Substitution energy and maximum atomic spin moment across point defects in crystals that contain oxygen

Here we have 11 point defects in crystals that contain oxygen, and for each one the table lists the substitution energy and maximum atomic spin moment, which we calculated with r2SCAN in VASP 6.6.1.

```
crystal    crystal structure                      defect  substitution energy (eV)  max. spin moment of an atom (μB)
SrTiO3                I4/mcm  Ba-doped, cell of 40 atoms                      10.7                              0.28
Zn2GaNO2              Cmc2_1  Pb-doped, cell of 36 atoms                       3.9                              0.17
SiO2                    C2/c  Yb-doped, cell of 36 atoms                       3.4                              1.04
LiO                 P6_3/mmc  Mg-doped, cell of 32 atoms                       0.1                              0.14
Mg2Zn3O5                Imm2  Mn-doped, cell of 30 atoms                      -0.4                              4.40
Ba3V2O8                 R-3m  Ti-doped, cell of 26 atoms                       1.9                              0.30
PbO2                    Pa-3  Al-doped, cell of 48 atoms                      -3.5                              0.43
CrO2                P4_2/mnm  Fe-doped, cell of 24 atoms                       2.7                              2.25
HfPbO3                   R3c  Al-doped, cell of 30 atoms                      -0.4                              0.24
Ba2LaTaO6                R-3  Ti-doped, cell of 40 atoms                       2.7                              0.13
AlGa2InO6                 R3  Pb-doped, cell of 40 atoms                       7.5                              0.24
```

Among these crystals, Ba-doped SrTiO3 has the highest substitution energy, 10.7 eV, while Al-doped PbO2 has the lowest, -3.5 eV. Knowing the maximum atomic spin moment of a crystal in this table doesn't really tell you much about its substitution energy.